**Computed surface energy and work function of films with (10-10) faces that contain oxygen**

Below are the surface energy and work function of 11 films with (10-10) faces that contain oxygen, all calculated with PBE using Quantum ESPRESSO.

| crystal | crystal structure | film | surface energy (J/m²) | work function (eV) |
|---|---|---|---|---|
| Ta2NbO6(10-10) | P-3m1 | 12.6 Å | 0.262 | 4.160 |
| CuRhO2(10-10) | R-3m | 4.5 Å | 0.930 | 5.564 |
| InCuO2(10-10) | R-3m | 6.8 Å | 1.199 | 5.614 |
| InAgO2(10-10) | R-3m | 3.9 Å | 1.249 | 5.671 |
| NaInO2(10-10) | R-3m | 3.8 Å | 1.777 | 5.086 |
| TiO(10-10) | P-62m | 7.3 Å | 1.909 | 3.508 |
| Nb2CO(10-10) | R-3m | 4.6 Å | 2.219 | 4.309 |
| Zr2CO(10-10) | R-3m | 4.7 Å | 2.338 | 3.765 |
| Hf2CO(10-10) | R-3m | 5.6 Å | 2.420 | 4.034 |
| Ti2O(10-10) | CdI2 type | 12.9 Å | 2.607 | 3.632 |
| LiAlO2(10-10) | R-3m | 8.2 Å | 3.326 | 5.993 |

In this table, the work function and the surface energy show no clear relation.